Table of volume per atom and formation energy for crystals of space group R32

This table holds 15 crystals of space group R32. Its columns give the volume per atom and formation energy. All values came from PBEsol calculations in VASP.

\begin{tabular}{lrr}
\hline
crystal & volume per atom (Å³) & formation energy (eV/atom) \\
\hline
Ge5Sn & 19.700 & 0.25 \\
Mg3V2As3 & 16.846 & -0.07 \\
Nb3Cr3Ga2 & 14.265 & -0.07 \\
Cu2Pt & 12.842 & -0.09 \\
W2MoN3 & 10.038 & -0.39 \\
Ta3P2C & 14.195 & -0.57 \\
CsLiNb2S6 & 21.239 & -0.92 \\
LiAgSb2O6 & 11.355 & -1.36 \\
GaIn3O6 & 11.977 & -1.72 \\
VGaO3 & 9.820 & -2.10 \\
ScFeO3 & 10.692 & -2.35 \\
KLiNb2O6 & 11.903 & -2.59 \\
VAlO3 & 9.207 & -2.69 \\
MgHfAl2O6 & 9.344 & -3.10 \\
LaSc2TiO6 & 12.330 & -3.25 \\
\hline
\end{tabular}

The volume per atom was largest for CsLiNb2S6 (21.239 Å³) and smallest for VAlO3 (9.207 Å³). We saw a tendency in the table. Where the formation energy was higher, the volume per atom was mostly larger too. The tendency failed for W2MoN3 and LaSc2TiO6. W2MoN3 had a higher formation energy (−0.39 eV/atom against −3.25 eV/atom). But its volume per atom of 10.038 Å³ was smaller than the 12.330 Å³ of LaSc2TiO6. Likewise, Nb3Cr3Ga2 did not follow the pattern when set against CsLiNb2S6. Its formation energy was higher: −0.07 eV/atom compared with −0.92 eV/atom. Its volume per atom was nevertheless smaller: 14.265 Å³ compared with 21.239 Å³.